Crystals of space group C2/m that contain nitrogen: transverse speed of sound, Young's modulus and Poisson's ratio

Calculated transverse speed of sound, Young's modulus and Poisson's ratio of 11 crystals of space group C2/m that contain nitrogen (SevenNet-0, SevenNet 0.13.0).

```
crystal     transverse speed of sound (km/s)  Young's modulus (GPa)  Poisson's ratio
TaCd2N3                                1.585                  67.29             0.40
HfTa2W4N7                              2.290                 220.64             0.38
Y3ScGa2N6                              2.829                 128.31             0.38
Hf4CN3                                 2.850                 285.96             0.31
Zr3TiNb2N6                             3.649                 255.53             0.35
YAl2InN4                               3.743                 212.87             0.32
Ti5Cr2N7                               3.889                 225.57             0.34
Zr4CN3                                 4.014                 290.27             0.30
Sc6InBiN8                              4.109                 261.70             0.29
Ti6CN5                                 5.382                 388.02             0.27
Ti4CN3                                 5.417                 389.84             0.27
```

Of all entries, Ti4CN3 has the highest transverse speed of sound and TaCd2N3 the lowest transverse speed of sound, at 5.417 km/s and 1.585 km/s. Where the transverse speed of sound is higher, the Poisson's ratio is mostly lower. Ti5Cr2N7 is an exception: its transverse speed of sound is higher than that of Hf4CN3 (3.889 km/s against 2.850 km/s), yet its Poisson's ratio is higher (0.34 against 0.31). With only one element changing down its group, the transverse speed of sound decreases throughout: Ti4CN3 5.417 km/s, Zr4CN3 4.014 km/s, Hf4CN3 2.850 km/s. Averaged over the 4 crystals that contain titanium, the transverse speed of sound is 4.584 km/s. Over the others it is 3.060 km/s.